Overview of mean nearest-neighbour distance and Fermi velocity in crystals of space group P4/mmm

The values of mean nearest-neighbour distance and Fermi velocity shown here for 12 crystals of space group P4/mmm come from r2SCAN calculations carried out in the unnamed plane-wave code. The mean atomic mass is not a calculated result. It follows directly from the chemical formula.

| crystal | mean nearest-neighbour distance (Å) | mean atomic mass (u) | mean Fermi velocity (×10⁵ m/s) |
|---|---|---|---|
| InAg | 3.0650 | 111.3 | 12.2 |
| Ta3In | 2.8681 | 164.4 | 4.0 |
| TiAg3 | 2.8510 | 92.9 | 4.1 |
| RuW | 2.7377 | 142.5 | 6.2 |
| CuPbS2 | 2.6671 | 83.7 | 5.0 |
| TiAlPt2 | 2.6644 | 116.3 | 3.7 |
| NbV3 | 2.6613 | 61.4 | 3.5 |
| V3W | 2.6237 | 84.2 | 4.0 |
| CuMo | 2.5690 | 79.7 | 5.9 |
| TiVSi2 | 2.4817 | 38.7 | 3.0 |
| V2SiC | 2.2638 | 35.5 | 3.9 |
| ZrRuN2 | 2.2163 | 55.1 | 3.4 |

Broadly speaking, crystals whose mean nearest-neighbour distance is larger mostly have a higher mean atomic mass too. One exception is InAg against RuW: InAg has the larger mean nearest-neighbour distance (3.0650 Å against 2.7377 Å), yet its mean atomic mass is lower, at 111.3 u compared with 142.5 u.